For each of 10 crystals of space group R3c, the table gives band gap, minimum optical phonon frequency and volume per atom. The values come from calculations with PBEsol, carried out in the unnamed code.

| crystal | band gap (eV) | min. optical phonon at Γ (cm⁻¹) | volume per atom (Å³) |
|---|---|---|---|
| MgHfO3 | 5.1 | 155.38 | 11.334 |
| ZnGeO3 | 1.7 | 123.08 | 9.554 |
| MnSnO3 | 0.0 | 113.23 | 11.685 |
| CdTiO3 | 2.5 | 93.53 | 11.198 |
| ZrCdO3 | 2.6 | 86.01 | 12.837 |
| VAgS3 | 0.0 | 72.88 | 17.839 |
| AlBiS3 | 1.3 | 62.90 | 20.936 |
| TaAgS3 | 0.5 | 51.66 | 19.580 |
| NbAgS3 | 0.2 | 41.89 | 19.625 |
| SrHgCl3 | 0.0 | −180.26 | 30.193 |

A larger volume per atom mostly goes with a lower minimum optical phonon frequency in this set. The tendency does not hold in every case. Compare MgHfO3 and ZnGeO3: the former has the larger volume per atom (11.334 Å³ against 9.554 Å³), but its minimum optical phonon frequency is higher (155.38 cm⁻¹ against 123.08 cm⁻¹). The volume per atom is largest for SrHgCl3 (30.193 Å³) and smallest for ZnGeO3 (9.554 Å³).

Where a frequency in the table is negative, the mode is imaginary. This indicates that the structure, as given, is not stable.